### Table of outward shift of the neighbours, maximum shift of a host atom and density of states near the Fermi level for zirconium vacancies

For 13 zirconium vacancies, I calculated the outward shift of the neighbours, maximum shift of a host atom and density of states near the Fermi level with PBE as implemented in VASP. The results are collected in the following table.

\begin{tabular}{lrrrrr}
\hline
crystal & crystal structure & defect & mean outward shift of neighbours (Å) & max. shift of a host atom (Å) & DOS within 0.4 eV of the Fermi level (states/eV per atom) \\
\hline
ZrHf2CN2 & P-3m1 & Zr vacancy, cell of 23 atoms & 0.1 & 0.09 & 0.179 \\
ZrAs & rock salt & Zr vacancy, cell of 31 atoms & -0.1 & 0.10 & 0.469 \\
Zr3NbN4 & I4/mmm & Zr vacancy (site 3 of 3), cell of 31 atoms & 0.1 & 0.13 & 0.387 \\
ZrTiSi4 & F222 & Zr vacancy, cell of 35 atoms & -0.1 & 0.24 & 0.428 \\
Zr3TiN4 & Pm-3m & Zr vacancy, cell of 31 atoms & 0.0 & 0.12 & 0.385 \\
ZrHfH4 & C2/m & Zr vacancy, cell of 23 atoms & 0.0 & 0.02 & 0.227 \\
Zr2CN & P-3m1 & Zr vacancy (next to 6 C), cell of 35 atoms & 0.1 & 0.13 & 0.300 \\
ZrC & rock salt & Zr vacancy, cell of 31 atoms & 0.1 & 0.11 & 0.270 \\
Zr6Ga2Pt & P-62m & Zr vacancy (14-fold site), cell of 26 atoms & -0.2 & 0.20 & 1.066 \\
ZrTa2Si6 & C222 & Zr vacancy, cell of 35 atoms & -0.1 & 0.16 & 0.292 \\
ZrHf3N4 & P4/mmm & Zr vacancy, cell of 31 atoms & 0.0 & 0.08 & 0.265 \\
ZrTa2C3 & Pmmn & Zr vacancy, cell of 23 atoms & 0.1 & 0.13 & 0.282 \\
Zr4Al3 & P6/mmm & Zr vacancy (8-fold site), cell of 27 atoms & -0.1 & 0.43 & 0.706 \\
\hline
\end{tabular}

In general, the density of states near the Fermi level is higher where the maximum shift of a host atom is larger, though not in every case. The tendency does not hold for the Zr vacancy in ZrTa2Si6 and the Zr vacancy in ZrAs. The maximum shift of a host atom of the Zr vacancy in ZrTa2Si6 is larger (0.16 Å, against 0.10 Å for the Zr vacancy in ZrAs). Its density of states near the Fermi level is lower (0.292 states/eV per atom, against 0.469 states/eV per atom). The smallest maximum shift of a host atom in this set is that of the Zr vacancy in ZrHfH4 (0.02 Å), and the largest is that of the Zr vacancy in Zr4Al3 (0.43 Å).